Computed mean nearest-neighbour distance and surface energy for films with (010) faces that contain fluorine

For 8 films with (010) faces that contain fluorine, the mean nearest-neighbour distance and surface energy were calculated with PET-MAD-S 1.6 in UPET 0.3.1. The values are collected in the following table.

| crystal | crystal structure | film | mean nearest-neighbour distance (Å) | surface energy (J/m²) |
|---|---|---|---|---|
| Cs4RbF5(010) | C2/m | 6.4 Å | 2.86 | 0.351 |
| BaMgF4(010) | Cmc2_1 | 21.9 Å | 2.07 | 0.400 |
| BaF2(010) | Pnma | 4.1 Å | 2.55 | 0.502 |
| CaZnF4(010) | Cmmm | 7.1 Å | 2.05 | 0.532 |
| CaPbF4(010) | P2_1/m | 5.6 Å | 2.29 | 0.581 |
| Al4As3F3(010) | Cm | 7.9 Å | 2.03 | 0.611 |
| CaMgF4(010) | Cmmm | 3.6 Å | 2.07 | 0.802 |
| CuF2(010) | P2_1/c | 7.0 Å | 1.86 | 0.829 |

For most pairs of crystals, the one with the higher surface energy has the smaller mean nearest-neighbour distance. The comparison of CaPbF4(010) with BaMgF4(010) departs from the trend: the surface energy is 0.581 J/m² for CaPbF4(010) and 0.400 J/m² for BaMgF4(010), but the mean nearest-neighbour distance is 2.29 Å and 2.07 Å, so CaPbF4(010) has the larger value. The surface energy ranges from 0.351 J/m² for Cs4RbF5(010) to 0.829 J/m² for CuF2(010).